The table lists the mean nearest-neighbour distance and work function of 12 films that contain zirconium, which we calculate with PBE in VASP.

```
crystal,crystal structure,film,mean nearest-neighbour distance (Å),work function (eV)
Zr2TiN3(10-10),P-3m1,5.5 Å,2.042,3.58
Zr3N2(0001),R-3c,5.2 Å,2.110,4.44
ZrHf5N6(100),C2/m,4.8 Å,2.168,3.71
ZrHf2C3(10-10),P-3m1,8.6 Å,2.196,3.89
Zr2HfN3(110),I4/mmm,4.6 Å,2.215,2.57
ZrTa2C3(001),Immm,9.6 Å,2.215,4.31
Zr2NbN3(010),Immm,4.5 Å,2.223,2.63
ZrHfN(010),Cmmm,15.4 Å,2.233,3.30
ZrC(001),rock salt,14.1 Å,2.307,3.98
ZrHfSi2(010),P2_1/m,3.8 Å,2.575,3.93
ZrNi(001),Cmcm,12.2 Å,2.603,3.85
Zr2SiSn(010),–,"8 Å, Sn at the surface",2.679,4.14
```

The work function ranges from 2.57 eV for Zr2HfN3(110) to 4.44 eV for Zr3N2(0001). Sorting by the mean nearest-neighbour distance leaves the work function without any clear pattern. A mean nearest-neighbour distance of 2.215 Å for ZrTa2C3(001) and 2.223 Å for Zr2NbN3(010) puts the two close together, but the work function sets them apart: 4.31 eV against 2.63 eV.